### Computed band gap and effective electron mass of selected crystals of space group Pmm2 that contain oxygen

Listed are 8 crystals of space group Pmm2 that contain oxygen with their band gap and effective electron mass, as calculated by r2SCAN in VASP. Structures relaxed previously with PBE were used for these calculations. The mean atomic mass is not a result of the calculations but follows from the formula.

\begin{tabular}{lrrr}
\hline
crystal & band gap (eV) & mean atomic mass (u) & electron mass (mₑ) \\
\hline
Ba3HfTi2O9 & 2.552 & 55.35 & 0.9 \\
BaSrHfTiO6 & 2.907 & 54.73 & 0.7 \\
Ba2SrZr3O9 & 3.679 & 52.00 & 0.5 \\
NbPb2BiO6 & 1.811 & 81.23 & 0.6 \\
Mg2HfTiO6 & 3.288 & 37.10 & 0.5 \\
NaLaZr2O6 & 4.018 & 44.03 & 0.9 \\
Hf3SnO8 & 3.159 & 65.18 & 0.5 \\
CaSn2PbO6 & 1.800 & 58.07 & 0.3 \\
\hline
\end{tabular}

Of the crystals listed, NaLaZr2O6 has the largest band gap, at 4.018 eV, and CaSn2PbO6 the smallest, at 1.800 eV. A larger band gap mostly goes with a lower mean atomic mass. The tendency does not hold for Hf3SnO8 compared with Ba3HfTi2O9. With band gap values of 3.159 eV and 2.552 eV, their mean atomic masses are 65.18 u and 55.35 u, so the mean atomic mass of Hf3SnO8 is higher. Nearly equal values of the band gap are found for NbPb2BiO6 and CaSn2PbO6 (1.811 eV, 1.800 eV), but the mean atomic mass is clearly different (81.23 u against 58.07 u).